Computed net spin moment per atom, mean nearest-neighbour distance and surface energy for films that contain vanadium

We collect here the net spin moment per atom, mean nearest-neighbour distance and surface energy of 8 films that contain vanadium. PBE calculations in Quantum ESPRESSO 7.5 provide every value.

| crystal | crystal structure | film | net moment per atom (μB) | mean nearest-neighbour distance (Å) | surface energy (J/m²) |
|---|---|---|---|---|---|
| V2Mn2O7(110) | C2/m | 5.1 Å | 0.9 | 1.791 | 0.400 |
| VMnO4(100) | Cmmm | 9.5 Å | 0.7 | 1.850 | 0.621 |
| VMnN2(11-20) | R-3m | 5.8 Å | 0.6 | 1.914 | 1.328 |
| VCrO4(110) | Cmcm | 4.6 Å | 0.5 | 1.803 | 0.453 |
| VMnN(110) | I4_1md | 5.6 Å | 0.4 | 1.858 | 2.164 |
| VPO4(100) | I-4 | 10.5 Å | 0.3 | 1.604 | 0.634 |
| VWO4(100) | Cmmm | 13.3 Å | 0.3 | 1.903 | 0.782 |
| TiVO4(100) | Cmmm | 6.5 Å | 0.2 | 1.832 | 0.155 |

At the top of the range in net spin moment per atom stands V2Mn2O7(110) with 0.9 μB. At the bottom stands TiVO4(100) with 0.2 μB. Knowing the surface energy of a crystal here tells little about its net spin moment per atom.